Sheets that contain iodine: mean nearest-neighbour distance, band gap and energy above the bulk

In the table below, 18 sheets that contain iodine are listed together with their mean nearest-neighbour distance, band gap and energy above the bulk, which were calculated with PBE+D3(BJ) using GPAW.

| crystal | form | mean nearest-neighbour distance (Å) | band gap (eV) | energy above the bulk (J/m²) |
|---|---|---|---|---|
| Cd2I3Cl | 2 layers | 2.8721 | 2.089 | 0.203 |
| TaMoAs2I2 | single layer | 2.6416 | 0.000 | 0.891 |
| LaYC2I2 | single layer | 2.3031 | 0.000 | 0.263 |
| Bi2I5Br | 2 layers | 3.0224 | 2.345 | 0.198 |
| AsI3 | 4 layers | 2.8695 | 1.953 | 0.219 |
| BiI3 | 3 layers | 3.0921 | 2.409 | 0.216 |
| AlCuAsI | 2 layers | 2.4992 | 0.000 | 0.536 |
| Hf2P3I3 | single layer | 2.6262 | 0.000 | 0.545 |
| BiIO | 2 layers | 2.6910 | 1.568 | 0.314 |
| CaMg2I6 | 2 layers | 2.9443 | 3.606 | 0.214 |
| Be2PI | single layer | 2.1771 | 1.569 | 0.398 |
| Zn2PI | 2 layers | 2.4062 | 1.036 | 0.333 |
| PbI2 | 2 layers | 3.2405 | 2.434 | 0.205 |
| TiPI | 3 layers | 2.5639 | 0.000 | 0.689 |
| YSbI6 | single layer | 3.0236 | 2.758 | 0.205 |
| TiIN | single layer | 2.2751 | 0.000 | 0.325 |
| SrIF | 2 layers | 2.8135 | 4.497 | 0.287 |
| Tl2Pt4Bi3I3 | 2 layers | 2.7639 | 0.562 | 0.590 |

Crystals with a larger band gap mostly have a larger mean nearest-neighbour distance as well. An exception is found in Be2PI and TaMoAs2I2: Be2PI has the larger band gap of the two (1.569 eV against 0.000 eV), yet its mean nearest-neighbour distance is smaller than that of TaMoAs2I2 (2.1771 Å against 2.6416 Å). The smallest mean nearest-neighbour distance is obtained for Be2PI, with 2.1771 Å, and the largest for PbI2, with 3.2405 Å.